## Crystals of space group C2/m compared by volume per atom, shear modulus and transverse speed of sound

Below are the volume per atom, shear modulus and transverse speed of sound of 7 crystals of space group C2/m. They come from LDA calculations in CP2K.

<table>
<tr><th>crystal</th><th>volume per atom (Å³)</th><th>shear modulus (GPa)</th><th>transverse speed of sound (km/s)</th></tr>
<tr><td>Si3Sn</td><td>22.370</td><td>52.98</td><td>3.75</td></tr>
<tr><td>Ca5SeS4</td><td>22.411</td><td>44.30</td><td>3.83</td></tr>
<tr><td>Sn7TeSe6</td><td>26.325</td><td>32.68</td><td>2.25</td></tr>
<tr><td>Ti2SiGe</td><td>14.524</td><td>62.29</td><td>3.33</td></tr>
<tr><td>Ca6Ge2SO</td><td>23.326</td><td>23.53</td><td>2.76</td></tr>
<tr><td>Pb7TeSe6</td><td>27.736</td><td>33.41</td><td>1.95</td></tr>
<tr><td>Ge7TeSe6</td><td>21.644</td><td>51.83</td><td>2.92</td></tr>
</table>

The shear modulus largely runs against the volume per atom. Crystals with a larger volume per atom mostly show a lower shear modulus. Pb7TeSe6 and Ca6Ge2SO go against this trend. The volume per atom of Pb7TeSe6 is larger (27.736 Å³ against 23.326 Å³). Yet its shear modulus is higher: 33.41 GPa against 23.53 GPa. The shear modulus is highest for Ti2SiGe, at 62.29 GPa, and lowest for Ca6Ge2SO, at 23.53 GPa.